This file holds band gap and surface energy for 19 films that contain zinc. The values come from PBEsol calculations run in GPAW 26.7.0.

| crystal | crystal structure | film | band gap (eV) | surface energy (J/m²) |
|---|---|---|---|---|
| Zn2HgSe3(100) | Imm2 | 6.1 Å | 1.4 | 0.4 |
| ZnCdNCl(11-20) | R3m | 3.5 Å | 1.7 | 0.4 |
| MgZnSe2(11-20) | P3m1 | 8.2 Å | 2.4 | 0.4 |
| NaZnSb(100) | P4/nmm | 4.4 Å | 0.4 | 0.4 |
| Zn4SeS3(11-20) | P3m1 | 9.6 Å | 2.3 | 0.5 |
| Zn6TeSe3S2(100) | C2 | 6.0 Å | 1.7 | 0.5 |
| ZnGa2S4(101) | I-42m | 4.6 Å | 2.1 | 0.6 |
| ZnCrTe2(11-20) | R-3m | 5.9 Å | 0.0 | 0.6 |
| ZnGeP2(110) | I-42d | 7.7 Å | 0.6 | 0.9 |
| Zn2Al3(010) | Immm | 21.3 Å | 0.0 | 1.1 |
| MgZn5O6(100) | C2 | 4.8 Å | 1.8 | 1.1 |
| Na2ZnSnO4(010) | C2/m | 7.9 Å | 0.7 | 1.3 |
| ZnGaNi2(110) | P4/mmm | 8.1 Å | 0.0 | 1.5 |
| ZnO(110) | rock salt | 7.5 Å | 0.0 | 1.7 |
| ZnCu6(100) | C2/m | 15.4 Å | 0.0 | 1.9 |
| ZnCrFeCo(110) | F-43m | 4.1 Å | 0.0 | 2.0 |
| ZnSb2O6(001) | P4_2/mnm | 18.7 Å | 0.7 | 2.0 |
| TiZn(110) | CsCl type | 11.0 Å | 0.0 | 2.1 |
| Zr4ZnPt(100) | C2/m | 10.9 Å | 0.0 | 2.2 |

4 crystals in the table contain selenium. Their mean surface energy is 0.5 J/m², against 1.3 J/m² for the rest. Crystals with a higher surface energy mostly have a smaller band gap. There are exceptions. One exception is MgZn5O6(100). It has a higher surface energy than NaZnSb(100) (1.1 J/m² against 0.4 J/m²), but its band gap is larger (1.8 eV against 0.4 eV).